The table below lists the maximum gap near the Fermi level and maximum atomic spin moment of 14 sulfur-doped crystals, all calculated with PBE in CP2K 2026.2. It should be borne in mind that the atomic positions and cell shapes come from a prior relaxation with PBEsol.

| crystal | crystal structure | defect | max. gap near the Fermi level (eV) | max. spin moment of an atom (μB) |
|---|---|---|---|---|
| LiBrO4 | – | S-doped, sheet, cell of 24 atoms | 2.90 | 0.3 |
| Si2N2O | Cmc2_1 | S-doped, cell of 30 atoms | 2.81 | 0.7 |
| CsAs4F13 | I-4 | S-doped, cell of 36 atoms | 2.94 | 0.5 |
| SrCdF4 | R-3m | S-doped, cell of 24 atoms | 2.04 | 0.9 |
| CaF2 | fluorite | S-doped, cell of 24 atoms | 4.45 | 0.8 |
| NaF | rock salt | S-doped, cell of 32 atoms | 4.21 | 0.9 |
| Rb2AgMoCl6 | Fm-3m | S-doped, cell of 30 atoms | 0.61 | 2.9 |
| LiI | wurtzite | S-doped, cell of 36 atoms | 4.07 | 0.8 |
| Na2HCl | R-3m | S-doped, −0.8% biaxial strain in the (0001) plane, cell of 28 atoms | 3.82 | 0.8 |
| BaSrI2F2 | P2_1/m | S-doped, cell of 24 atoms | 2.51 | 0.7 |
| LiCl | Immm | S-doped, +1.5% biaxial strain in the (110) plane, cell of 54 atoms | 4.95 | 0.8 |
| KCl | rock salt | S-doped, cell of 32 atoms | 4.13 | 0.9 |
| CsI3 | Pnma | S-doped, cell of 32 atoms | 1.22 | 0.3 |
| LiCrPBr | P3m1 | S-doped, cell of 36 atoms | 0.34 | 3.4 |

At one end of the range of maximum gaps near the Fermi level stands S-doped LiCl, with 4.95 eV. At the other end is S-doped LiCrPBr, with 0.34 eV. The maximum atomic spin moment does not follow the maximum gap near the Fermi level in any obvious way here.